Overview of crystals that contain ruthenium with calculated volume per atom and Fermi velocity

The table lists the volume per atom and Fermi velocity of 11 crystals that contain ruthenium, calculated with PBE in Quantum ESPRESSO.

```
crystal            volume per atom (Å³)  mean Fermi velocity (×10⁵ m/s)
TiTaPtRu (Pmmm)                    15.7                           4.177
TiPtRuW (P4mm)                     15.6                           3.248
PtRu2W (Heusler)                   15.0                           3.679
TiAlPtRu (P4mm)                    14.7                           3.317
TaCoRuMo (Pmmm)                    14.5                           4.333
NbCoRuMo (Pmmm)                    14.4                           4.344
RuRe (P-3m1)                       14.4                           5.472
NbAlCoRu (P4mm)                    14.0                           2.827
CoRuWMo (Pmmm)                     14.0                           5.031
RhRu2 (CdI2 type)                  13.9                           5.192
AlFeNiRu (F-43m)                   12.7                           2.453
```

In this table, the volume per atom and the Fermi velocity show no clear relation. The 4 crystals that contain platinum have a mean volume per atom of 15.2 Å³, the others a mean of 14.0 Å³.